We report the density of states near the Fermi level, maximum zone-centre phonon frequency without LO shift and formation energy of 7 crystals of space group Pmm2, calculated at the PBE level with Quantum ESPRESSO.

\begin{tabular}{lrrr}
\hline
crystal & DOS within 0.2 eV of the Fermi level (states/eV per atom) & max. phonon at Γ, no LO shift (cm⁻¹) & formation energy (eV/atom) \\
\hline
GaInAsN & 0.24 & 426.4 & 0.03 \\
GaInSbN & 0.31 & 525.3 & 0.12 \\
WMoSiN & 0.42 & 508.9 & -0.11 \\
InBSbP & 0.47 & 753.9 & 0.17 \\
WMoSiC & 0.48 & 552.9 & 0.02 \\
InBSbAs & 0.48 & 617.9 & 0.29 \\
WMoN2 & 0.53 & 568.3 & -0.22 \\
\hline
\end{tabular}

The maximum zone-centre phonon frequency without LO shift ranges from 426.4 cm⁻¹ for GaInAsN to 753.9 cm⁻¹ for InBSbP. As a general tendency, the density of states near the Fermi level is higher in crystals whose maximum zone-centre phonon frequency without LO shift is higher. Compare InBSbP and WMoN2: the maximum zone-centre phonon frequency without LO shift is higher for InBSbP (753.9 cm⁻¹ against 568.3 cm⁻¹), while the density of states near the Fermi level of InBSbP is lower (0.47 states/eV per atom against 0.53 states/eV per atom). On average, the maximum zone-centre phonon frequency without LO shift is 507.2 cm⁻¹ for the 4 crystals that contain nitrogen and 641.6 cm⁻¹ for the others.